Calculated values of the change in volume per atom, density of states near the Fermi level and distance to the site's neighbours for 10 point defects in crystals that contain nitrogen are summarized below. The calculations used PBEsol as implemented in Quantum ESPRESSO.

| crystal | crystal structure | defect | change in volume (%) | DOS within 0.4 eV of the Fermi level (states/eV per atom) | mean distance to neighbours (Å) |
|---|---|---|---|---|---|
| ZrHfTiN3 | P3m1 | C-doped, cell of 24 atoms | 0.613 | 0.3 | 2.1852 |
| HfTi2CN2 | P3m1 | 25% V | −1.724 | 0.4 | 2.1103 |
| Zr4Al2CN | P-3m1 | Ta-doped, cell of 32 atoms | −1.196 | 0.4 | 2.1734 |
| ZrTi3Nb2N6 | P4/mmm | 8.33% C | 0.404 | 0.4 | 2.1425 |
| Ti8Al4CN3 | P-3m1 | 25% Ga | −0.407 | 0.4 | 2.8839 |
| Ta3VW2N6 | Pmm2 | 16.7% O | 0.842 | 0.5 | 2.2454 |
| WN | WC type | 25% O, +0.8% biaxial strain in the (0001) plane | 1.976 | 0.5 | 2.2769 |
| Zr3CN | R3c | 25% S | 3.311 | 0.5 | 2.4569 |
| ZrTa2N3 | P-6m2 | 16.7% Cl | 8.421 | 0.6 | 2.7237 |
| FeN | I-4m2 | 25% Se, +2.4% biaxial strain in the (001) plane | 13.566 | 0.8 | 2.2420 |

Among these crystals, FeN with 25% Se has the largest change in volume per atom, 13.566 %, and HfTi2CN2 with 25% V the smallest, −1.724 %. In general, the change in volume per atom is larger where the density of states near the Fermi level is higher, with some exceptions. HfTi2CN2 with 25% V runs against this trend. Its density of states near the Fermi level is higher than that of C-doped ZrHfTiN3 (0.4 states/eV per atom against 0.3 states/eV per atom), yet its change in volume per atom is smaller (−1.724 % against 0.613 %).